These are calculated values, not measured ones: Fermi velocity, density of states near the Fermi level and lattice parameter a for 6 crystals of space group P4/mmm that contain ruthenium, computed with RPBE using SIESTA. The calculations do not produce the mean atomic mass. It is taken from the formula.

| crystal | mean Fermi velocity (×10⁵ m/s) | DOS within 0.2 eV of the Fermi level (states/eV per atom) | mean atomic mass (u) | a (Å) |
|---|---|---|---|---|
| TaRhRu2 | 4.4 | 1.02 | 121.5 | 3.9045 |
| NiPtRu2 | 2.8 | 1.80 | 114.0 | 3.7756 |
| TaRu | 4.7 | 1.02 | 141.0 | 3.0723 |
| Al2NiRu | 5.1 | 0.36 | 53.4 | 3.0171 |
| RuW | 5.8 | 1.02 | 142.5 | 2.8148 |
| RuMo | 5.8 | 1.11 | 98.5 | 2.7838 |

Of all entries, TaRhRu2 has the largest lattice parameter a (3.9045 Å), while the lattice parameter a of RuMo is smallest (2.7838 Å). The lattice parameter a and the Fermi velocity tend to move in opposite directions in this table. The trend breaks for TaRhRu2 and NiPtRu2. Although TaRhRu2 has the larger lattice parameter a of the two (3.9045 Å and 3.7756 Å), its Fermi velocity is higher, at 4.4 ×10⁵ m/s against 2.8 ×10⁵ m/s.